## Calculated effective electron mass, mean nearest-neighbour distance and band gap for crystals that contain selenium

Listed below are 7 crystals that contain selenium together with their effective electron mass, mean nearest-neighbour distance and band gap, as obtained from calculations with PBEsol in VASP 6.6.1.

| crystal | structure | electron mass (mₑ) | mean nearest-neighbour distance (Å) | band gap (eV) |
|---|---|---|---|---|
| MgZn3Te2Se2 | C2 | 0.108 | 2.51 | 1.4 |
| HgPbSe2 | P3m1 | 0.124 | 2.72 | 0.3 |
| HgPb4SeS4 | Cm | 0.213 | 2.68 | 0.4 |
| Mg8SeS7 | P3m1 | 0.246 | 2.45 | 2.7 |
| ScAgSe2 | P-3m1 | 0.401 | 2.73 | 0.4 |
| Si2SeS3 | C2 | 0.481 | 2.17 | 2.6 |
| Li6Sb2Se3S3 | P1 | 0.622 | 2.49 | 1.8 |

The band gap ranges from 0.3 eV for HgPbSe2 to 2.7 eV for Mg8SeS7. In general, the mean nearest-neighbour distance is smaller where the band gap is larger.

The trend does not hold for all pairs. The band gap of Mg8SeS7 is larger than that of Si2SeS3 (2.7 eV against 2.6 eV), but its mean nearest-neighbour distance is larger (2.45 Å against 2.17 Å). Taken as a group, the 4 crystals that contain sulfur have a mean band gap of 1.9 eV, against 0.7 eV for the rest of the table.